Values of Young's modulus, band gap and volume per atom in crystals that contain phosphorus

The table below lists the Young's modulus, band gap and volume per atom of 8 crystals that contain phosphorus, all calculated with revPBE+D3(BJ) in CP2K.

| crystal | structure | Young's modulus (GPa) | band gap (eV) | volume per atom (Å³) |
|---|---|---|---|---|
| AlP | rock salt | 162 | 0.0 | 15.2 |
| In2SbP | R3m | 60 | 0.0 | 29.9 |
| SrHgPBr | Pmm2 | 27 | 0.4 | 28.5 |
| B3SbP2 | Imm2 | 323 | 0.6 | 13.0 |
| ZnSnP2 | I-42d | 103 | 1.1 | 22.1 |
| ZnGeP2 | I-42d | 132 | 1.3 | 19.4 |
| Al2AsP | R3m | 117 | 1.4 | 20.9 |
| Al3As2P | P3m1 | 114 | 1.5 | 21.3 |

B3SbP2 has the highest Young's modulus in the table, at 323 GPa. The lowest Young's modulus belongs to SrHgPBr, at 27 GPa. On the whole, the Young's modulus goes down as the volume per atom goes up: where the volume per atom is larger, the Young's modulus is mostly lower. The tendency does not hold for In2SbP and SrHgPBr. Although In2SbP has a larger volume per atom (29.9 Å³ against 28.5 Å³), its Young's modulus (60 GPa) is higher than that of SrHgPBr (27 GPa).